Bulk modulus and density for a set of crystals of four elements

This table covers 9 crystals of four elements. For each, it gives the bulk modulus and density, calculated with SevenNet-0 in SevenNet.

```
crystal             bulk modulus (GPa)  density (g/cm³)
RbKSn2O3 (R-3m)                   18.5            4.159
Cu4SiGeO8 (I-4m2)                 76.6            5.071
VMnZnAl9 (P-6m2)                  90.9            3.693
CoNiRuGe6 (P3m1)                 111.6            7.479
Fe2CoNi3Pd2 (C2/m)               120.5            9.562
TiAl2Co2Ni (P-4m2)               122.8            5.088
TiMoSi2Ge2 (F222)                159.0            6.388
Hf2SiGeO8 (C2/m)                 226.5            7.547
Ti2TaNbN4 (Pmm2)                 311.4            8.614
```

Ti2TaNbN4 has the highest bulk modulus, 311.4 GPa. RbKSn2O3 has the lowest bulk modulus, 18.5 GPa. Density and bulk modulus mostly rise together. A higher density usually comes with a higher bulk modulus. CoNiRuGe6 and TiAl2Co2Ni go against this trend. The density of CoNiRuGe6 is higher (7.479 g/cm³ against 5.088 g/cm³). Yet its bulk modulus is lower: 111.6 GPa against 122.8 GPa. On average, the bulk modulus is 197.7 GPa for the 3 crystals that contain titanium. For the rest, it is 107.4 GPa.